# Results for minimum optical phonon frequency, lattice parameter a and maximum zone-centre phonon frequency without LO shift of crystals with the Heusler structure that contain platinum

This table contains 12 crystals with the Heusler structure that contain platinum. Their minimum optical phonon frequency, lattice parameter a and maximum zone-centre phonon frequency without LO shift were computed in VASP with PBEsol.

| crystal | min. optical phonon at Γ (cm⁻¹) | a (Å) | max. phonon at Γ, no LO shift (cm⁻¹) |
|---|---|---|---|
| MnPt2Sb | 62.33 | 6.41 | 167.43 |
| YPt2Sn | 42.24 | 6.73 | 175.46 |
| MnPt2Sn | 64.29 | 6.36 | 178.72 |
| TiNi2Pt | 146.80 | 5.87 | 208.37 |
| FeCoPt2 | 89.09 | 5.97 | 208.82 |
| ScInPt2 | 65.67 | 6.51 | 220.72 |
| BeAgPt2 | 116.71 | 6.06 | 231.85 |
| CaCdPt2 | 71.22 | 6.64 | 235.73 |
| ScGaPt2 | 61.78 | 6.33 | 247.16 |
| TiCu2Pt | 158.05 | 5.96 | 248.49 |
| BePt2Si | 89.70 | 5.88 | 310.55 |
| LiZrPt2 | 94.38 | 6.34 | 377.14 |

Of all entries, YPt2Sn has the largest lattice parameter a, at 6.73 Å, while TiNi2Pt has the smallest, at 5.87 Å. Where the minimum optical phonon frequency is higher, the lattice parameter a is mostly smaller. This tendency is not followed by CaCdPt2 and ScGaPt2. Although CaCdPt2 has the higher minimum optical phonon frequency (71.22 cm⁻¹, compared with 61.78 cm⁻¹ for ScGaPt2), its lattice parameter a of 6.64 Å is larger than the 6.33 Å of ScGaPt2. A deviation of the same kind is observed for BeAgPt2 relative to BePt2Si. The minimum optical phonon frequency of BeAgPt2 is higher, at 116.71 cm⁻¹ against 89.70 cm⁻¹, but a larger lattice parameter a is obtained for it (6.06 Å against 5.88 Å).